Calculated work function and density of states near the Fermi level for 15 films with (110) faces are given in the table. The calculations used PBEsol as implemented in GPAW. These values refer to structures relaxed beforehand with PBE.

```
crystal             crystal structure                    film  work function (eV)  DOS within 0.2 eV of the Fermi level (states/eV per atom)
Li3Mg2(110)                         –  9 Å, Li at the surface                 3.2                                                       0.52
Na3Y3Zn2InAg3(110)                  –  8 Å, Zn at the surface                 3.2                                                       0.85
TiH2(110)                    fluorite                   4.7 Å                 3.3                                                       0.57
ScAg(110)                   CsCl type                  12.2 Å                 3.7                                                       1.01
NbVC2(110)                     P4/mmm                   4.4 Å                 3.7                                                       0.49
TiTaC2(110)                    P4/mmm                   6.6 Å                 3.8                                                       0.28
MgCd(110)                           –  8 Å, Cd at the surface                 3.9                                                       0.38
Mg3Cd2Pb(110)                       –  8 Å, Pb at the surface                 3.9                                                       0.33
TiVSi4(110)                      F222                   6.1 Å                 4.3                                                       0.88
TiAlCoNi(110)                    P4mm                   8.4 Å                 4.4                                                       0.76
TiNiGe2(110)                   Pmn2_1                   9.8 Å                 4.6                                                       0.65
Al2Pt(110)               antifluorite                  16.8 Å                 4.6                                                       0.46
ZnNi(110)                           –  8 Å, Zn at the surface                 4.6                                                       0.48
Nb(110)                           bcc                   7.0 Å                 4.7                                                       1.40
Al2CoRu(110)                  Heusler                   8.3 Å                 4.8                                                       0.91
```

Comparing the work function with the density of states near the Fermi level across the table, no consistent relation emerges. The density of states near the Fermi level ranges from 0.28 states/eV per atom for TiTaC2(110) to 1.40 states/eV per atom for Nb(110). Averaged over the 3 crystals that contain magnesium, the density of states near the Fermi level is 0.41 states/eV per atom. For the rest of the table the mean is 0.73 states/eV per atom.